We calculated the Fermi velocity and lattice parameter c of 11 crystals of space group R3m that contain selenium. The method was LDA. The calculations ran in VASP. The mean atomic mass is not a result of the calculations. It follows from the formula.

\begin{tabular}{lrrr}
\hline
crystal & mean Fermi velocity (×10⁵ m/s) & c (Å) & mean atomic mass (u) \\
\hline
ZrSeS & 1.9 & 18.19 & 67.42 \\
NbSeS & 2.5 & 18.18 & 67.98 \\
CrCuSe2 & 2.0 & 18.57 & 68.37 \\
PdPtSe2 & 6.7 & 18.77 & 114.86 \\
NbTeSe & 2.8 & 19.47 & 99.83 \\
NiPtSe2 & 5.8 & 18.34 & 102.93 \\
NbSe2 & 2.7 & 18.52 & 83.62 \\
TiSeS & 2.0 & 17.58 & 52.97 \\
AgAuSeS & 4.9 & 19.76 & 103.97 \\
ReTeSe & 3.4 & 20.58 & 130.93 \\
ReSeS & 3.7 & 19.27 & 99.08 \\
\hline
\end{tabular}

Crystals with a higher Fermi velocity mostly have a higher mean atomic mass as well. Compare NiPtSe2 with ReTeSe. NiPtSe2 has a Fermi velocity of 5.8 ×10⁵ m/s, ReTeSe one of 3.4 ×10⁵ m/s. Still, NiPtSe2 has a lower mean atomic mass, with 102.93 u against 130.93 u. PdPtSe2 has the highest Fermi velocity, with 6.7 ×10⁵ m/s. ZrSeS has the lowest, with 1.9 ×10⁵ m/s.